### Calculated density, volume per atom and formation energy of crystals of space group I4/mmm that contain germanium

Using SevenNet with SevenNet-l3i5, we computed the density, volume per atom and formation energy of 12 crystals of space group I4/mmm that contain germanium, and the table reports the results.

```
crystal   density (g/cm³)  volume per atom (Å³)  formation energy (eV/atom)
Ge2SnSe3             5.62                  24.6                     -0.2723
SrZn2Ge2             5.72                  21.1                     -0.3714
LaCu2Ge2             7.43                  18.4                     -0.5647
CaCu2Ge2             5.87                  17.7                     -0.3790
SrCu2Ge2             6.32                  18.9                     -0.3734
FeSiGe               6.50                  13.3                     -0.2575
CaCo2Ge2             6.16                  16.3                     -0.4941
ThMn2Ge2             9.17                  17.6                     -0.4960
TaGe3                9.53                  17.4                      0.1559
ThNi2Ge2             9.65                  17.0                     -0.7160
GeSn4S5              4.87                  24.1                     -0.3610
SrCd2Ge2             6.11                  24.9                     -0.3205
```

As a rule, though not without exceptions, the crystals with the larger volumes per atom show the lower densities. An example that departs from the trend is LaCu2Ge2. Its volume per atom of 18.4 Å³ lies above the 16.3 Å³ of CaCo2Ge2, yet its density is higher: 7.43 g/cm³ against 6.16 g/cm³.

The density of LaCu2Ge2 exceeds that of CaCo2Ge2 even though each atom in LaCu2Ge2 occupies more room. This is explained by the mean atomic mass of 82 u for LaCu2Ge2, compared with 61 u for CaCo2Ge2, since the density is the mean atomic mass over the volume per atom. The density ranges from 4.87 g/cm³ for GeSn4S5 to 9.65 g/cm³ for ThNi2Ge2.